Calculated density, shear modulus, elastic constant C11 and bulk modulus of crystals of two elements

With Quantum ESPRESSO, the density, shear modulus, elastic constant C11 and bulk modulus were computed at the vdW-DF3-opt1 level for 6 crystals of two elements, which are collected in the following table.

| crystal | structure | density (g/cm³) | shear modulus (GPa) | C11 (GPa) | bulk modulus (GPa) |
|---|---|---|---|---|---|
| TaPd | P4/nmm | 14.659 | 64 | 263 | 222.84 |
| TaV2 | cubic Laves | 10.696 | 39 | 273 | 211.35 |
| GaCu7 | Fm-3m | 9.145 | 60 | 204 | 161.07 |
| YS | rock salt | 4.877 | 47 | 256 | 103.20 |
| LaS | rock salt | 5.740 | 42 | 220 | 89.49 |
| TiTe2 | CdI2 type | 6.424 | 24 | 88 | 37.77 |

In general, a higher density goes with a higher bulk modulus in this table, although the relation does not hold for every pair. Against this tendency, the bulk modulus of TiTe2 (37.77 GPa) is lower than that of YS (103.20 GPa), even though the density of TiTe2 (6.424 g/cm³) is higher than that of YS (4.877 g/cm³). The highest density in the table is found for TaPd (14.659 g/cm³), the lowest for YS (4.877 g/cm³).